The table below lists the density of states near the Fermi level, surface energy and work function of 14 films with (010) faces, which we calculate with PBEsol in Quantum ESPRESSO 7.5.

| crystal | crystal structure | film | DOS within 0.2 eV of the Fermi level (states/eV per atom) | surface energy (J/m²) | work function (eV) |
|---|---|---|---|---|---|
| ZrPtSi2(010) | Pmc2_1 | 20.8 Å | 0.6 | 2.5 | 3.09 |
| ZrWSi(010) | Ima2 | 6.2 Å | 1.2 | 3.0 | 3.48 |
| Ti2SiGe(010) | Cmmm | 6.5 Å | 0.7 | 1.2 | 3.69 |
| CaSb2(010) | Cmcm | 8.5 Å | 0.5 | 0.6 | 3.73 |
| Al2SbAs(010) | Cm | 10.6 Å | 0.5 | 0.6 | 4.35 |
| NbSb2(010) | C2/m | 3.6 Å | 0.7 | 1.3 | 4.61 |
| PdSi(010) | Pnma | 3.4 Å | 0.5 | 1.6 | 4.63 |
| Ta3CN2(010) | Ama2 | 9.0 Å | 0.5 | 3.8 | 4.69 |
| Ni2SiGe(010) | Pmn2_1 | 5.3 Å | 0.6 | 1.9 | 4.74 |
| TaIrSi(010) | Pnma | 3.8 Å | 0.8 | 2.8 | 4.79 |
| TaW(010) | Cmmm | 13.7 Å | 0.8 | 3.0 | 4.87 |
| FeCo(010) | Cmmm | 4.0 Å | 0.8 | 2.6 | 5.02 |
| TaNbW2O8(010) | Cmm2 | 7.0 Å | 0.5 | 1.4 | 5.02 |
| AgAu2(010) | Immm | 4.1 Å | 0.3 | 1.2 | 5.19 |

Of all crystals in the table, AgAu2(010) has the largest work function (5.19 eV) and ZrPtSi2(010) the smallest (3.09 eV). In this table, work function and density of states near the Fermi level show no clear relation. A mean work function of 4.07 eV holds for the 6 crystals that contain silicon, against 4.68 eV for the remaining ones.